## Crystals of space group P3m1 that contain germanium, calculated shear modulus, mean nearest-neighbour distance, elastic constant C33 and elastic constant C12

UPET calculations with PET-OMat-S provided the shear modulus, mean nearest-neighbour distance, elastic constant C33 and elastic constant C12 of the 14 crystals of space group P3m1 that contain germanium in the table.

```
crystal       shear modulus (GPa)  mean nearest-neighbour distance (Å)  C33 (GPa)  C12 (GPa)
Ge3TeSeS                    19.16                               2.6862         32         25
Si4Ge5Pb2C                   9.85                               2.3756         78         33
CdGeBiN                     11.74                               2.2087         72         35
Si7Ge5                      52.10                               2.4024        167         41
Ge5Sn2C                     25.52                               2.4176        125         44
NaMgGa2Ge2                   9.35                               2.7670         57         64
Si3GeC4                    172.33                               1.9038        496         95
TaSi2Ge2C                   23.82                               2.1884        228         98
Co2Pt2SiGe                  51.85                               2.3837        158        151
NiPtGe                      35.95                               2.4268        136        155
Pd2Ir2SiGe                  45.81                               2.4799        129        178
Co2NiSiGe                   67.67                               2.3508        335        185
Ni2Ru2SiGe                  57.74                               2.4453        319        192
Co3Ni5Si2Ge2                51.09                               2.3445        318        214
```

In general, the elastic constant C33 is higher where the shear modulus is higher. Although Pd2Ir2SiGe has a higher shear modulus than TaSi2Ge2C (45.81 GPa and 23.82 GPa), its elastic constant C33 of 129 GPa is lower than the 228 GPa of TaSi2Ge2C. The tendency is also not followed by Ge3TeSeS relative to Si4Ge5Pb2C: with a higher shear modulus (19.16 GPa as opposed to 9.85 GPa), Ge3TeSeS has a lower elastic constant C33 (32 GPa as opposed to 78 GPa).